# Computed values for crystals that contain phosphorus: density, formation energy, band gap and mean nearest-neighbour distance

The table below gives the density, formation energy, band gap and mean nearest-neighbour distance of 10 crystals that contain phosphorus, calculated with r2SCAN in VASP.

| crystal | density (g/cm³) | formation energy (eV/atom) | band gap (eV) | mean nearest-neighbour distance (Å) |
|---|---|---|---|---|
| CoIrAsP (Pmm2) | 10.392 | −0.2363 | 0.00 | 2.37 |
| Ta3Nb3P4C2 (P-3m1) | 9.215 | −0.5287 | 0.00 | 2.38 |
| Zn3InAs2P (P-6m2) | 5.617 | −0.1270 | 0.00 | 2.48 |
| In2CdSnAs3P (Cc) | 5.360 | −0.2716 | 0.00 | 2.59 |
| AlGa2In2AsP4 (Cm) | 4.338 | −0.4739 | 1.54 | 2.41 |
| Mg4PbAs2P2 (P4/mmm) | 3.881 | −0.3415 | 0.00 | 2.62 |
| Al2GaAs2P (Imm2) | 3.834 | −0.5967 | 1.79 | 2.40 |
| Al4As3P (I-42m) | 3.395 | −0.6587 | 1.70 | 2.41 |
| NaSrP (P4/nmm) | 2.389 | −0.7825 | 0.70 | 2.81 |
| NaCaP (P-62m) | 2.299 | −0.9675 | 1.75 | 2.90 |

Crystals with a higher formation energy tend to have a smaller band gap. The tendency does not hold for Al2GaAs2P and NaSrP. Here the crystal with the higher formation energy, Al2GaAs2P (−0.5967 eV/atom against −0.7825 eV/atom), has the larger band gap (1.79 eV against 0.70 eV).